## Table of longitudinal speed of sound, mean nearest-neighbour distance, formation energy and transverse speed of sound for crystals that contain selenium

Each of the 8 crystals that contain selenium in the table was calculated with PET-MAD-S 1.6 in UPET, and the columns give the longitudinal speed of sound, mean nearest-neighbour distance, formation energy and transverse speed of sound that came out.

| crystal | longitudinal speed of sound (km/s) | mean nearest-neighbour distance (Å) | formation energy (eV/atom) | transverse speed of sound (km/s) |
|---|---|---|---|---|
| Ge2Pb2TeSe3 (Cm) | 2.350 | 2.7282 | −0.374 | 1.24 |
| NaAuSe (P6_3/mmc) | 2.816 | 2.7938 | −0.649 | 1.29 |
| Cd10TeSe8S (Cm) | 3.510 | 2.6414 | −0.745 | 1.66 |
| SnPb4Se5 (I4/mmm) | 3.197 | 3.0561 | −0.630 | 1.73 |
| Ge2Sn4Te3Se3 (P2/m) | 3.655 | 3.0187 | −0.215 | 2.10 |
| Sn2SeS3 (R-3m) | 4.147 | 2.6039 | −0.491 | 2.38 |
| Al2In2Se3S3 (C2) | 5.023 | 2.4755 | −0.859 | 2.52 |
| AlCuSeS (P-4) | 5.245 | 2.3252 | −0.868 | 2.73 |

- In the transverse speed of sound column the two ends are AlCuSeS and Ge2Pb2TeSe3: AlCuSeS has the highest transverse speed of sound with 2.73 km/s, and Ge2Pb2TeSe3 the lowest transverse speed of sound with 1.24 km/s.
- Most crystals with a higher longitudinal speed of sound also show a higher transverse speed of sound, but this holds as a tendency rather than a rule.
- Compare Cd10TeSe8S with SnPb4Se5. Although Cd10TeSe8S has a higher longitudinal speed of sound (3.510 km/s versus 3.197 km/s), its transverse speed of sound is lower (1.66 km/s versus 1.73 km/s).
- The 4 crystals that contain sulfur have a mean transverse speed of sound of 2.32 km/s, the others one of 1.59 km/s.